We ran G0W0@PBE calculations in VASP 6.6.1 on 13 crystals that contain magnesium and collected their band gaps in the table below. The atomic positions and cell shapes used here were obtained earlier with PBEsol. The mean atomic mass column is taken from the formula, not from any of the runs.

```
crystal,mean atomic mass (u),band gap (eV)
Mg4HfN4 (P-43m),36.86,3.393
MgGeO2 (Cmc2_1),32.23,2.909
MgSnN2 (R-3m),42.76,2.864
Na2MgF4 (I4/mmm),20.90,10.161
MgScTe2I (I-4m2),90.27,1.976
MgBe2N2 (P-3m1),14.07,5.630
MgS (zinc blende),28.18,5.141
MgAlSe2I (P2/m),67.23,2.153
K2MgF4 (I4/mmm),25.50,10.488
Mg2SeS (P3m1),39.91,4.432
MgTiO3 (P4mm),24.03,4.464
Mg4As2Te (P-6m2),53.52,1.494
CaMg2N2 (P-3m1),23.34,3.197
```

On the whole, the band gap goes down as the mean atomic mass goes up. Expect some exceptions. For MgS and CaMg2N2 the rule breaks down. The mean atomic mass is 28.18 u for MgS and 23.34 u for CaMg2N2, while the band gap is 5.141 eV for MgS and 3.197 eV for CaMg2N2, so the band gap of MgS is larger. K2MgF4 and MgBe2N2 are another exception: K2MgF4 has the higher mean atomic mass (25.50 u against 14.07 u), yet its band gap is larger (10.488 eV against 5.630 eV). No crystal in the table has a band gap above that of K2MgF4 (10.488 eV) or below that of Mg4As2Te (1.494 eV).